On the lattice parameter a and formation energy of crystals of space group Pm-3m

This table collects calculated values of lattice parameter a and formation energy for 6 crystals of space group Pm-3m. The calculations used MS2 as implemented in GPAW.

```
crystal   a (Å)  formation energy (eV/atom)
Na4HI3   6.2681                       -1.05
Na4H3I   5.6297                       -0.36
Na3LiH4  4.6167                       -0.31
Ga4C     4.3080                        0.68
NaLi3H4  4.2416                       -0.40
LaB6     4.1352                       -0.57
```

At 0.68 eV/atom, the formation energy of Ga4C is the highest in the table. At the other end stands Na4HI3, with -1.05 eV/atom. The lattice parameter a does not follow the formation energy in any evident way.